Computed values of net spin moments per atom in crystals that contain ruthenium

VASP 6.6.1 was used with TPSS to calculate net spin moments per atom. The calculations cover 6 crystals that contain ruthenium. The table below gives the results. Before these calculations, the structures had been relaxed with r2SCAN. The mean atomic mass is fixed by the composition. The calculations play no part in it.

```
crystal               mean atomic mass (u)  net moment per atom (μB)
Sr3Ru2O7 (I4/mmm)                    48.08                       0.3
AlRuBi2O6 (R-3)                      64.20                       0.1
Al6Co3PtRu2 (P4/mmm)                 61.33                       0.0
KLaRu2O6 (Imm2)                      47.61                       0.4
Sr2ZrRuO6 (I4/m)                     46.35                       0.2
NaLaRu2O6 (Imm2)                     46.00                       0.4
```

The net spin moment per atom and the mean atomic mass mostly move in opposite directions. Where the net spin moment per atom is larger, the mean atomic mass is usually lower. The tendency does not hold for every pair. For Sr3Ru2O7, the net spin moment per atom is larger than for Sr2ZrRuO6 (0.3 μB and 0.2 μB), but the mean atomic mass is higher (48.08 u and 46.35 u).